We calculate the maximum atomic spin moments of 7 crystals that contain sulfur with PW91 in GPAW, and the table below gives the results. All structures have already been relaxed with PBEsol, and we use them as they are. Unlike the other columns, the mean atomic mass follows directly from the formula.

| crystal | structure | mean atomic mass (u) | max. spin moment of an atom (μB) |
|---|---|---|---|
| Cr4AlCuS8 | F-43m | 39.6 | 2.68 |
| La2MnNiS6 | Fm-3m | 58.4 | 2.84 |
| MnS2 | Pa-3 | 39.7 | 1.08 |
| Sr2MnS4 | I4/mmm | 51.2 | 2.89 |
| Sr2Fe2S2OF2 | I4/mmm | 45.0 | 2.93 |
| LiFeS2 | P-3m1 | 31.7 | 0.88 |
| Ca2Fe2S2OF2 | I4/mmm | 34.4 | 2.67 |

In most cases, a higher mean atomic mass goes with a larger maximum atomic spin moment. The tendency does not hold for La2MnNiS6 and Sr2Fe2S2OF2. Although La2MnNiS6 has the higher mean atomic mass of the two, 58.4 u against 45.0 u, its maximum atomic spin moment of 2.84 μB is smaller than the 2.93 μB of Sr2Fe2S2OF2. The maximum atomic spin moment is largest for Sr2Fe2S2OF2, at 2.93 μB, and smallest for LiFeS2, at 0.88 μB. A close match in mean atomic mass (39.6 u for Cr4AlCuS8, 39.7 u for MnS2) does not carry over to the maximum atomic spin moment, which is 2.68 μB for Cr4AlCuS8 and 1.08 μB for MnS2.